Below are 13 crystals that contain sulfur with their density, formation energy and mean nearest-neighbour distance, as calculated in Quantum ESPRESSO with rev-vdW-DF2.

| crystal | structure | density (g/cm³) | formation energy (eV/atom) | mean nearest-neighbour distance (Å) |
|---|---|---|---|---|
| WSeS | P3m1 | 8.48 | −0.75 | 2.47 |
| GaS | R3m | 3.90 | −0.73 | 2.35 |
| BS | NiAs type | 3.26 | 0.77 | 2.22 |
| Ge2Sn2TeSeS2 | Pm | 5.23 | −0.33 | 2.59 |
| W2MoSnS8 | P-6m2 | 6.10 | −0.72 | 2.46 |
| Mo2Sn3S10 | C2/m | 4.54 | −0.61 | 2.50 |
| Mo4Te3SeS4 | P3m1 | 6.44 | −0.62 | 2.51 |
| BePbTeS | R3m | 6.74 | −0.53 | 2.37 |
| WMoS4 | Pmma | 6.29 | −1.00 | 2.41 |
| Hf3Te2Se2S2 | C2/m | 6.96 | −1.30 | 2.65 |
| HS | P4_12_12 | 1.78 | −0.12 | 1.37 |
| W2SeS3 | P-6m2 | 8.05 | −0.87 | 2.44 |
| ZnPbS2 | R3m | 5.35 | −0.59 | 2.47 |

On the whole, the formation energy and the density move in opposite directions: a higher formation energy tends to come with a lower density. BePbTeS and GaS do not follow this. The formation energy of BePbTeS is higher (−0.53 eV/atom versus −0.73 eV/atom), but its density of 6.74 g/cm³ is higher than the 3.90 g/cm³ of GaS. Of all crystals in the table, BS has the highest formation energy (0.77 eV/atom) and Hf3Te2Se2S2 the lowest formation energy (−1.30 eV/atom).